### Calculated density and band gap of crystals that contain oxygen

Calculations with PBEsol in VASP give the density and band gap for each of the 8 crystals that contain oxygen in the table.

```
crystal,structure,density (g/cm³),band gap (eV)
ZnHgO2,I4_1/amd,10.2,0.0
HgPdPb2O4,P4/mmm,9.2,0.0
MnBiO3,R3m,8.4,0.0
RuO2,P4_2/mnm,7.2,0.0
La2Y2ScAl3O12,P-4,5.9,3.5
BaZnSO,Cmcm,5.5,2.2
NbInSi2O8,I-4m2,5.1,3.0
Y2VInO7,Cm,4.5,3.1
```

The band gap mostly runs against the density: crystals with a higher density generally show a smaller band gap. An exception can be seen in La2Y2ScAl3O12 and NbInSi2O8. With a density of 5.9 g/cm³ against 5.1 g/cm³, La2Y2ScAl3O12 has the higher density, and still its band gap is larger: 3.5 eV against 3.0 eV for NbInSi2O8. The highest density belongs to ZnHgO2, at 10.2 g/cm³. The lowest density belongs to Y2VInO7, at 4.5 g/cm³.